Density and mean nearest-neighbour distance in crystals of space group I422, computed values

Below are 9 crystals of space group I422. We calculated their density and mean nearest-neighbour distance with PBE, using VASP. Note the difference: the mean atomic mass is not computed. It is fixed by the formula.

| crystal | density (g/cm³) | mean nearest-neighbour distance (Å) | mean atomic mass (u) |
|---|---|---|---|
| Al4CuIr | 6.53 | 2.5683 | 60.62 |
| Al4CuPt | 6.48 | 2.5884 | 61.09 |
| YAl3Te4 | 5.26 | 2.8760 | 85.03 |
| In4CuAu | 9.13 | 2.8812 | 119.97 |
| NiRhPb4 | 12.14 | 2.9188 | 165.07 |
| YGa3Te4 | 6.20 | 2.9334 | 101.06 |
| PtRhPb4 | 13.15 | 2.9752 | 187.80 |
| HgPdPb4 | 11.57 | 3.0769 | 189.30 |
| YIn3Te4 | 6.60 | 3.1236 | 117.97 |

Crystals with a larger mean nearest-neighbour distance tend to have a higher mean atomic mass as well. Take YGa3Te4 and In4CuAu. The mean nearest-neighbour distance of YGa3Te4 is larger (2.9334 Å vs. 2.8812 Å), but its mean atomic mass is lower (101.06 u vs. 119.97 u). This goes against the trend.

The mean nearest-neighbour distance of NiRhPb4 is 2.9188 Å. That of YGa3Te4 is 2.9334 Å, almost the same. Still, their mean atomic mass values differ clearly: 165.07 u and 101.06 u. The mean nearest-neighbour distance is largest for YIn3Te4 (3.1236 Å) and smallest for Al4CuIr (2.5683 Å). In the series YAl3Te4 2.8760 Å, YGa3Te4 2.9334 Å, YIn3Te4 3.1236 Å, one element is replaced by the next one down its group. Each time, the mean nearest-neighbour distance increases.